Density of states near the Fermi level and defect formation energy across a set of point defects in crystals that contain tantalum

Here we collect 9 point defects in crystals that contain tantalum and list their density of states near the Fermi level and defect formation energy. All values were calculated with LDA, using VASP.

| crystal | crystal structure | defect | DOS within 0.4 eV of the Fermi level (states/eV per atom) | defect formation energy (eV) |
|---|---|---|---|---|
| Ta2NbAl9 | C2/m | N interstitial, cell of 37 atoms | 0.2 | -0.001 |
| Ta3SnS6 | P6_3/mcm | Ta-on-Sn antisite, cell of 40 atoms | 0.3 | -0.525 |
| TiTaNbC3 | Cm | Ta-on-Ti antisite, +0.75% biaxial strain in the (10-10) plane, cell of 24 atoms | 0.3 | 0.526 |
| Ta3Nb2C5 | C2/m | Ta-on-Nb antisite, cell of 30 atoms | 0.3 | -0.045 |
| TaNbC2 | P4/mmm | C vacancy (next to 2 Nb and 4 Ta), cell of 31 atoms | 0.4 | 0.595 |
| TaRe | Cmmm | Re vacancy, cell of 31 atoms | 0.6 | 3.087 |
| TaC | WC type | Ta vacancy, cell of 35 atoms | 0.6 | 4.700 |
| Ti4TaNb2Al9 | Pmmm | Ta-on-Nb antisite (site 1 of 2), cell of 32 atoms | 0.6 | 0.138 |
| TaNbRu6 | P4/mmm | Ru vacancy (next to 4 Nb and 8 Ru), cell of 31 atoms | 1.1 | 2.542 |

As a rule, the crystals with a higher density of states near the Fermi level also have a higher defect formation energy, though the rule is not strict. A counterexample is the Ta-on-Sn antisite in Ta3SnS6, which has a higher density of states near the Fermi level than the N interstitial in Ta2NbAl9 (0.3 states/eV per atom against 0.2 states/eV per atom) and still a defect formation energy that is lower (-0.525 eV against -0.001 eV). It helps to group the crystals. Those that contain niobium, 6 in all, have a mean defect formation energy of 0.626 eV, while the others come to 2.421 eV. If we sort the table by defect formation energy, the Ta vacancy in TaC comes out on top with 4.700 eV and the Ta-on-Sn antisite in Ta3SnS6 at the bottom with -0.525 eV. The defects are neutral, and their energies are for atoms exchanged with the pure elements.